# Transverse speed of sound, Young's modulus and volume per atom in crystals of space group Imma, computed values

We ran MACE-MPA-0 calculations in MACE 0.3.16 for 11 crystals of space group Imma. The table shows the resulting transverse speed of sound, Young's modulus and volume per atom.

```
crystal   transverse speed of sound (km/s)  Young's modulus (GPa)  volume per atom (Å³)
ScPdRu                               2.323                    120                 17.14
ZnAlInO4                             3.635                    192                 11.52
ScHfAlGa                             2.837                    143                 18.64
AlInCdO4                             3.055                    149                 12.53
MgAlInO4                             4.001                    197                 11.49
Sr3SiO                               2.827                     79                 25.58
AlNiCu                               2.827                    138                 12.72
ZrVMn                                2.589                    130                 15.40
TaAl4W                               2.508                    143                 15.49
TaNbAl4                              3.247                    180                 16.09
BaLiCuO2                             2.108                     58                 16.43
```

- As a rule, a higher Young's modulus comes with a smaller volume per atom. There may be exceptions.
- Compare TaNbAl4 (Young's modulus 180 GPa, volume per atom 16.09 Å³) with AlNiCu (Young's modulus 138 GPa, volume per atom 12.72 Å³). TaNbAl4 has the higher Young's modulus, yet the larger volume per atom.
- MgAlInO4 has the smallest volume per atom of all entries. Sr3SiO has the largest volume per atom.